Crystals that contain silicon: densities of states near the Fermi level

We calculated the densities of states near the Fermi level of 13 crystals that contain silicon. The method was SCAN, and the runs were done in VASP. The geometries were fixed in advance. They had been relaxed with PBEsol. The mean atomic mass needs no calculation of this kind. You can read it off the formula.

| crystal | structure | DOS within 0.2 eV of the Fermi level (states/eV per atom) | mean atomic mass (u) |
|---|---|---|---|
| Si7C | P3m1 | 0.078 | 26.08 |
| SiC | R3m | 0.138 | 20.05 |
| Si3GeSnC3 | P3m1 | 0.140 | 38.95 |
| Si3Ge3SnC | Amm2 | 0.226 | 54.11 |
| NiPdIr2Si4 | Pm | 0.248 | 82.74 |
| Ni2SiGe | P2_1/m | 0.248 | 54.53 |
| Ni2PdIrSi4 | Pm | 0.258 | 66.05 |
| HfNiSi4 | R-3m | 0.304 | 58.25 |
| CoNi2IrSi4 | Pm | 0.326 | 60.11 |
| BaCaCd2Si2 | Pmm2 | 0.336 | 76.40 |
| YPt2Si2 | P4/nmm | 0.460 | 107.05 |
| Ti2Ni3PdSi2 | Pmm2 | 0.513 | 54.30 |
| YRu3Si2 | P6/mmm | 0.865 | 74.71 |

Now compare the mean atomic mass with the density of states near the Fermi level. Crystals whose mean atomic mass is higher mostly have a higher density of states near the Fermi level too. This is a tendency, not a strict rule. Compare NiPdIr2Si4 with Ti2Ni3PdSi2. The mean atomic mass is 82.74 u for NiPdIr2Si4 and 54.30 u for Ti2Ni3PdSi2. The density of states near the Fermi level is 0.248 states/eV per atom for NiPdIr2Si4 and 0.513 states/eV per atom for Ti2Ni3PdSi2. So here the trend breaks, since the density of states near the Fermi level of NiPdIr2Si4 is lower. YRu3Si2 has the highest density of states near the Fermi level here, 0.865 states/eV per atom. Si7C has the lowest, 0.078 states/eV per atom. Now split the table. 4 crystals contain carbon. Their mean density of states near the Fermi level is 0.146 states/eV per atom. The others average 0.395 states/eV per atom.